Calculated volume per atom and density of crystals of the CsCl type

The table below gives the volume per atom and density of 9 crystals of the CsCl type, as calculated with revPBE in GPAW 26.7.0. The column of mean atomic mass is derived from the chemical formulae rather than from the calculations.

| crystal | volume per atom (Å³) | mean atomic mass (u) | density (g/cm³) |
|---|---|---|---|
| NaCl | 22.9 | 29 | 2.1 |
| TiNi | 13.9 | 53 | 6.3 |
| InPd | 18.4 | 111 | 10.0 |
| AgCl | 21.4 | 72 | 5.6 |
| LiHg | 19.9 | 104 | 8.6 |
| AlRu | 13.8 | 64 | 7.7 |
| YHg | 26.6 | 145 | 9.0 |
| SnS | 22.9 | 75 | 5.5 |
| CuO | 9.4 | 40 | 7.0 |

The density ranges from 2.1 g/cm³ for NaCl to 10.0 g/cm³ for InPd. The mean atomic mass generally increases with the density. Where the density is higher, the mean atomic mass is for the most part higher too. An exception is found in CuO and SnS. The density of CuO is higher (7.0 g/cm³ against 5.5 g/cm³), but its mean atomic mass, at 40 u, is lower than that of SnS, at 75 u. SnS is less dense than CuO despite its heavier atoms. The reason is the larger space each atom occupies in SnS, 22.9 Å³ as opposed to 9.4 Å³.

revPBE usually gives volumes slightly larger than measured ones, and hence densities that are slightly too low.